**Table of Fermi velocities for crystals of two elements**

For 16 crystals of two elements, Fermi velocities were calculated with PBE using PySCF and are tabulated below. Structures were relaxed beforehand with PBEsol. Mean atomic masses follow from the formulas, not from the calculations.

| crystal | structure | mean Fermi velocity (×10⁵ m/s) | mean atomic mass (u) |
|---|---|---|---|
| NiRu | CsCl type | 4.3 | 79.9 |
| NiSi | NiAs type | 7.2 | 43.4 |
| Si2Sn | I4/mmm | 12.7 | 58.3 |
| MoSi2 | fluorite | 4.3 | 50.7 |
| MnCo | WC type | 3.2 | 56.9 |
| Hf2Ag | I4/mmm | 4.6 | 155.0 |
| Re3N | P-6m2 | 6.0 | 143.2 |
| TaC | WC type | 3.7 | 96.5 |
| SnC | rock salt | 6.4 | 65.4 |
| AuSe | C2/m | 5.2 | 138.0 |
| TaN | NiAs type | 4.4 | 97.5 |
| AlNi | CsCl type | 7.3 | 42.8 |
| MoP | WC type | 6.4 | 63.5 |
| WN | wurtzite | 4.0 | 98.9 |
| Si3C | P3m1 | 5.4 | 24.1 |
| VN | WC type | 2.5 | 32.5 |

Here the mean atomic mass says little about the Fermi velocity.